For 8 films that contain titanium we have calculated the work function and mean nearest-neighbour distance with PBEsol, using the unnamed plane-wave code, and the results are collected in the following table.

| crystal | crystal structure | film | work function (eV) | mean nearest-neighbour distance (Å) |
|---|---|---|---|---|
| Ti2BC(100) | P2_1/m | 13.1 Å | 3.21 | 2.00 |
| Ti2CrN3(001) | Immm | 4.4 Å | 3.56 | 2.02 |
| HfTiB2(100) | Pmn2_1 | 9.4 Å | 3.75 | 2.07 |
| ZrTiN(100) | Cmmm | 10.4 Å | 3.63 | 2.11 |
| TiAs(11-20) | P6_3/mmc | 7.2 Å | 4.41 | 2.47 |
| Ti2SiGe(010) | P2_1/m | 3.6 Å | 4.20 | 2.52 |
| HfTiSi3Ge(100) | – | 9 Å, Ge at the surface | 4.11 | 2.56 |
| TiAu4(101) | I4/m | 16.9 Å | 5.15 | 2.75 |

- Crystals with a larger work function tend to have a larger mean nearest-neighbour distance as well, though the rule is not without exceptions.
- The tendency does not hold for TiAs(11-20) and HfTiSi3Ge(100). Here the crystal with the larger work function, TiAs(11-20) (4.41 eV against 4.11 eV), has the smaller mean nearest-neighbour distance: 2.47 Å against 2.56 Å.
- The work function spans a range from 3.21 eV for Ti2BC(100) up to 5.15 eV for TiAu4(101).